Below, 8 films with (100) faces that contain selenium are listed together with their ionisation energy, band gap and electron affinity. All values were obtained from calculations with PBE in GPAW. The structures used had been relaxed beforehand with PBEsol.

```
crystal           crystal structure                     film  ionisation energy (eV)  band gap (eV)  electron affinity (eV)
OsSbSe(100)                  P2_1/c                   11.7 Å                   4.677            0.2                   4.516
Mg2HgTe2Se(100)                Imm2                    4.5 Å                   5.540            1.9                   3.632
TeSe(100)                        C2                   22.3 Å                   4.930            0.3                   4.674
Zn2HgTe2Se(100)                Imm2                    6.4 Å                   5.129            1.3                   3.806
Ta3P3Se2O13(100)                  –  10 Å, Se at the surface                   5.343            0.7                   4.666
ZrHfSe4(100)                  I-4m2                   10.5 Å                   5.737            0.5                   5.220
Te8Se(100)                       C2                    3.7 Å                   4.964            1.0                   3.927
ZrSe2(100)                   Pca2_1                   13.3 Å                   4.065            0.8                   3.252
```

With 5.220 eV, the electron affinity of ZrHfSe4(100) is the largest in the table. That of ZrSe2(100), 3.252 eV, is the smallest. In most cases, the band gap is smaller where the electron affinity is larger. An exception is formed by Zn2HgTe2Se(100) and ZrSe2(100): Zn2HgTe2Se(100) has the larger electron affinity (3.806 eV against 3.252 eV), yet its band gap is larger (1.3 eV against 0.8 eV).